What follows is a table of 9 films that contain manganese, each given with its maximum atomic spin moment and density of states near the Fermi level. None of these figures was measured: they come from calculations with r2SCAN, carried out in VASP. The atomic positions and cell shapes come from a prior relaxation at the PBE level.

| crystal | crystal structure | film | max. spin moment of an atom (μB) | DOS within 0.2 eV of the Fermi level (states/eV per atom) |
|---|---|---|---|---|
| Mn3Si(110) | Fm-3m | 6.0 Å | 3.1 | 0.90 |
| MnP(001) | Pnma | 11.7 Å | 3.1 | 0.60 |
| YMnAs2(100) | P4/nmm | 3.9 Å | 3.3 | 0.63 |
| MnGe(001) | P2_13 | 7.1 Å | 3.6 | 0.59 |
| MnGa(110) | P4/mmm | 3.8 Å | 3.9 | 0.64 |
| Mn2As(001) | P4/nmm | 12.6 Å | 3.9 | 0.58 |
| MnCoPd2(110) | Pmmm | 6.7 Å | 4.2 | 0.57 |
| MnPtSb(110) | half-Heusler | 11.0 Å | 4.2 | 0.42 |
| Mg2MnAu(0001) | – | 8 Å, Mn at the surface | 4.3 | 0.42 |

Crystals with a higher density of states near the Fermi level tend, on the whole, to have a smaller maximum atomic spin moment. One departure from the rule concerns MnGa(110) and MnP(001). Although MnGa(110) has the higher density of states near the Fermi level (0.64 states/eV per atom, compared with 0.60 states/eV per atom), its maximum atomic spin moment of 3.9 μB is larger than the 3.1 μB of MnP(001).